Listed below are 6 sheets that contain oxygen together with their ionisation energy, minimum direct gap and electron affinity, as calculated with PBE+rVV10L in VASP. The crystal structures had been relaxed beforehand with PBE+D3(BJ).

```
crystal          form  ionisation energy (eV)  minimum direct gap (eV)  electron affinity (eV)
SnO2         3 layers                   8.268                      2.3                    6.22
SbBrO        2 layers                   6.625                      2.2                    5.07
NaBH4O4  single layer                   5.945                      4.6                    1.35
PbO      single layer                   4.777                      2.8                    2.13
MgH2O2       5 layers                   4.448                      3.3                    1.12
SnO          3 layers                   4.356                      1.8                    3.88
```

The minimum direct gap and the electron affinity broadly run against each other: where the minimum direct gap is larger, the electron affinity is usually smaller. The tendency breaks down for SnO2 and SnO: SnO2 has the larger minimum direct gap of the two (2.3 eV against 1.8 eV), yet its electron affinity (6.22 eV) is larger than that of SnO (3.88 eV). The minimum direct gap is largest for NaBH4O4 (4.6 eV) and smallest for SnO (1.8 eV).